# Elastic constant C33, band gap and elastic constant C11, crystals of space group R-3m

The table lists elastic constant C33, band gap and elastic constant C11 for 10 crystals of space group R-3m, calculated with WC in SIESTA 5.4.2.

| crystal | C33 (GPa) | band gap (eV) | C11 (GPa) |
|---|---|---|---|
| ScInN2 | 355.01 | 1.84 | 376 |
| MgPbN2 | 259.77 | 0.00 | 292 |
| Al2NiAg | 268.87 | 0.00 | 194 |
| Cu7AgO4 | 108.61 | 0.41 | 176 |
| Sn2SeO3 | 151.28 | 1.46 | 128 |
| LiYS2 | 76.95 | 1.72 | 124 |
| InAgSe2 | 98.01 | 0.00 | 113 |
| LiSbSe2 | 64.22 | 0.55 | 95 |
| Sn2SeS3 | 83.94 | 0.55 | 70 |
| BaPbH6 | 124.15 | 0.00 | 69 |

Between band gap and elastic constant C11 the table shows no evident link. Band gap averages 0.14 eV over the 3 crystals that contain silver and 0.87 eV over the remaining ones.